Here are effective electron mass and band gap for 10 crystals that contain sulfur. None of these are measured. They were calculated with LDA+SOC in GPAW. The atomic positions and cells were first relaxed with r2SCAN+D3(BJ). The mean atomic mass is not a calculated result. It follows from the formula.

| crystal | electron mass (mₑ) | band gap (eV) | mean atomic mass (u) |
|---|---|---|---|
| Na2S (rutile) | 0.286 | 1.8 | 26 |
| SO2 (Aea2) | 2.475 | 2.5 | 21 |
| Cs2S (rutile) | 0.373 | 0.8 | 99 |
| ZrHfS4 (P3m1) | 0.672 | 0.8 | 66 |
| HfSnS4 (P3m1) | 0.557 | 0.9 | 71 |
| H2S (P4_2nm) | 0.352 | 4.2 | 11 |
| Li2S (rutile) | 0.467 | 2.6 | 15 |
| TiSnS4 (P3m1) | 0.829 | 0.3 | 49 |
| Ga2TeS (R3m) | 0.281 | 0.4 | 75 |
| HfPtS4 (P3m1) | 0.542 | 0.6 | 84 |

The largest band gap in the table belongs to H2S. The smallest belongs to TiSnS4. Sort the crystals by mean atomic mass. The band gap then mostly falls along the list. So a higher mean atomic mass tends to go with a smaller band gap. The tendency does not hold for Cs2S and TiSnS4. The mean atomic mass is 99 u for Cs2S and 49 u for TiSnS4. The band gap is 0.8 eV for Cs2S and 0.3 eV for TiSnS4, so larger for Cs2S.